Crystals of space group I4/mmm and their calculated density of states near the Fermi level, mean nearest-neighbour distance and formation energy

For 7 crystals of space group I4/mmm, the following table gives the density of states near the Fermi level, mean nearest-neighbour distance and formation energy as calculated with LAK in VASP 6.6.1.

```
crystal	DOS within 0.2 eV of the Fermi level (states/eV per atom)	mean nearest-neighbour distance (Å)	formation energy (eV/atom)
Cr2Al	0.75	2.467	0.22
Cr2Ga	0.74	2.475	0.34
Cr2In	0.74	2.565	0.67
Al3W2	0.38	2.631	0.07
TiAl3	0.40	2.716	-0.43
AlAu2	0.22	2.758	-0.17
W3Mo2	0.44	2.762	0.00
```

The formation energy is highest for Cr2In, at 0.67 eV/atom, and lowest for TiAl3, at −0.43 eV/atom. In most cases, a crystal with a higher formation energy has a smaller mean nearest-neighbour distance.

The tendency does not hold for Cr2In and Cr2Al. With 0.67 eV/atom against 0.22 eV/atom, Cr2In has the higher formation energy, yet its mean nearest-neighbour distance is larger: 2.565 Å against 2.467 Å. Another exception appears with W3Mo2 and TiAl3. The formation energy of W3Mo2 is higher, 0.00 eV/atom compared with −0.43 eV/atom for TiAl3, but its mean nearest-neighbour distance (2.762 Å) is larger than that of TiAl3 (2.716 Å). Splitting the table, we find a mean formation energy of 0.41 eV/atom for the 3 crystals that contain chromium and of −0.13 eV/atom for the rest. The formation energy increases steadily along Cr2Al 0.22 eV/atom, Cr2Ga 0.34 eV/atom, Cr2In 0.67 eV/atom, where one element moves down its group of the periodic table.